Listed below are 6 sheets that contain aluminium together with their ionisation energy and effective hole mass, as obtained from calculations with PBEsol in VASP 6.6.1.

```
crystal        ionisation energy (eV)  hole mass (mₑ)
AlCl3                            7.88             2.1
AlN                              5.41             1.5
Al2PBr                           4.81             0.3
AlCuTe2                          4.51             0.4
AlInSe2                          5.31             3.1
AlGa3In4Se2S6                    6.21             3.7
```

The ionisation energy and the effective hole mass show a broad tendency to go together. Crystals with a higher ionisation energy mostly also have a larger effective hole mass. The trend does not hold for all pairs. The ionisation energy of AlCl3 is higher than that of AlInSe2 (7.88 eV against 5.31 eV), but its effective hole mass is smaller (2.1 mₑ against 3.1 mₑ). Among the entries, AlCl3 has the highest ionisation energy, at 7.88 eV, and AlCuTe2 has the lowest ionisation energy, at 4.51 eV. With an ionisation energy of 5.41 eV, AlN is nearly matched by AlInSe2 (5.31 eV) in this respect, yet the effective hole mass differs markedly, being 1.5 mₑ for AlN and 3.1 mₑ for AlInSe2.